Calculated band gaps of crystals that contain oxygen

I calculated band gaps for 6 crystals that contain oxygen with PBEsol, using Elk 10.4.9. The results are collected in the table below. The crystal structures were relaxed beforehand with r2SCAN. I did not calculate the mean atomic mass. It is taken from the formula of each crystal. Band gaps calculated with PBEsol are usually smaller than measured ones.

```json
[
  {"crystal": "MgHgO2", "structure": "R-3m", "band gap (eV)": 1.81, "mean atomic mass (u)": 64},
  {"crystal": "NbPbO3", "structure": "cubic perovskite", "band gap (eV)": 0.00, "mean atomic mass (u)": 70},
  {"crystal": "AlInO2", "structure": "I4mm", "band gap (eV)": 2.28, "mean atomic mass (u)": 43},
  {"crystal": "HfSnO4", "structure": "P4/mmm", "band gap (eV)": 0.78, "mean atomic mass (u)": 60},
  {"crystal": "HfSnO4", "structure": "P-4m2", "band gap (eV)": 1.94, "mean atomic mass (u)": 60},
  {"crystal": "SrZrO3", "structure": "cubic perovskite", "band gap (eV)": 3.26, "mean atomic mass (u)": 45}
]
```

On the whole, a larger band gap goes with a lower mean atomic mass in this table. This does not hold for MgHgO2 and HfSnO4 (P4/mmm). Although MgHgO2 has the larger band gap (1.81 eV against 0.78 eV), its mean atomic mass of 64 u is higher than that of HfSnO4 (P4/mmm), 60 u. Of all the crystals, SrZrO3 has the largest band gap, at 3.26 eV, and NbPbO3 has the smallest, at 0.00 eV.